**Formation energy and lattice parameter a computed for crystals of space group Pmn2_1 that contain carbon**

For 6 crystals of space group Pmn2_1 that contain carbon, the table reports the formation energy and lattice parameter a, computed at the PBE level in Quantum ESPRESSO.

```
crystal,formation energy (eV/atom),a (Å)
Ni2W2CS,0.2138,4.0156
Co2W2CS,0.1640,3.9143
Si2GeC,0.1733,3.4373
Nb4CN3,-1.0082,3.0130
RuCS,0.3187,2.8549
Co2SeC,0.1763,2.7705
```

In this table, the formation energy and the lattice parameter a show no clear relation. Values of the lattice parameter a lie between 2.7705 Å, for Co2SeC, and 4.0156 Å, for Ni2W2CS. Averaged over the 3 crystals that contain sulfur, the lattice parameter a is 3.5949 Å, while the remaining crystals average 3.0736 Å.